The gap between filled and empty levels and maximum atomic spin moment tabulated here were calculated for 12 point defects in crystals that contain fluorine. The calculations used HSE06@PBE and were run in GPAW. Each structure had already been relaxed with PBEsol, and these calculations were performed on the resulting geometries.

| crystal | crystal structure | defect | gap between filled and empty levels (eV) | max. spin moment of an atom (μB) |
|---|---|---|---|---|
| Cs2ClF | R-3m | F vacancy, −1.2% biaxial strain in the (0001) plane, cell of 27 atoms | 0.6 | 0.011 |
| Tl2SiF6 | Fm-3m | F vacancy, cell of 35 atoms | 0.9 | 0.129 |
| KLuF4 | R-3m | Lu vacancy, cell of 23 atoms | 3.6 | 0.417 |
| Cs2HfF6 | P-3m1 | F vacancy, cell of 26 atoms | 1.7 | 0.210 |
| K2PtF6 | P-3m1 | 16.7% O | 2.2 | 0.385 |
| CaF2 | Pnma | F vacancy (3-fold site), cell of 23 atoms | 1.6 | 0.033 |
| BaF2 | fluorite | Li interstitial, cell of 25 atoms | 0.9 | 0.032 |
| CsBe2BO3F2 | R32 | F vacancy, cell of 35 atoms | 1.4 | 0.063 |
| BaPbF6 | R-3m | F interstitial, +1.6% biaxial strain in the (0001) plane, cell of 25 atoms | 1.4 | 0.292 |
| Sr3CaHF7 | Amm2 | F vacancy (site 2 of 5), cell of 23 atoms | 1.6 | 0.032 |
| LaOF | P4/nmm | La interstitial, cell of 25 atoms | 1.0 | 0.272 |
| GaF3 | R-3c | F interstitial, cell of 33 atoms | 4.5 | 0.535 |

On balance, a larger maximum atomic spin moment goes with a larger gap between filled and empty levels in this set. The F vacancy in Tl2SiF6 and the F vacancy in Sr3CaHF7 illustrate an exception: the maximum atomic spin moment of the F vacancy in Tl2SiF6 (0.129 μB) is larger than that of the F vacancy in Sr3CaHF7 (0.032 μB), but the gap between filled and empty levels of the F vacancy in Tl2SiF6 (0.9 eV) is smaller than that of the F vacancy in Sr3CaHF7 (1.6 eV). The gap between filled and empty levels ranges from 0.6 eV for the F vacancy in Cs2ClF up to 4.5 eV for the F interstitial in GaF3.